## Calculated volume per atom, band gap and effective electron mass for crystals that contain tin

The table below lists the volume per atom, band gap and effective electron mass of 8 crystals that contain tin, all calculated with PBEsol in GPAW. Whether all of these crystals can be made is not something such calculations reveal. Some of them exist only on paper.

| crystal | structure | volume per atom (Å³) | band gap (eV) | electron mass (mₑ) |
|---|---|---|---|---|
| HfSnSe4 | I-4 | 30.174 | 0.862 | 0.591 |
| ZnSn2F6 | Immm | 14.836 | 2.885 | 0.561 |
| ZrSn2PbO6 | Fm-3m | 14.385 | 1.746 | 0.255 |
| Ca2ZrSnO6 | P4/mmm | 13.324 | 2.865 | 0.328 |
| Zn4SiSnO8 | I-4 | 12.335 | 1.726 | 0.253 |
| Si2GeSn3N8 | C2 | 12.304 | 1.058 | 0.211 |
| SrTi2SnO6 | Fm-3m | 11.877 | 1.432 | 0.599 |
| Ge5SnN8 | R-3m | 10.541 | 1.285 | 0.177 |

If we set the band gap against the volume per atom, no clear pattern emerges for these crystals. The largest band gap in the table belongs to ZnSn2F6, at 2.885 eV, and the smallest to HfSnSe4, at 0.862 eV.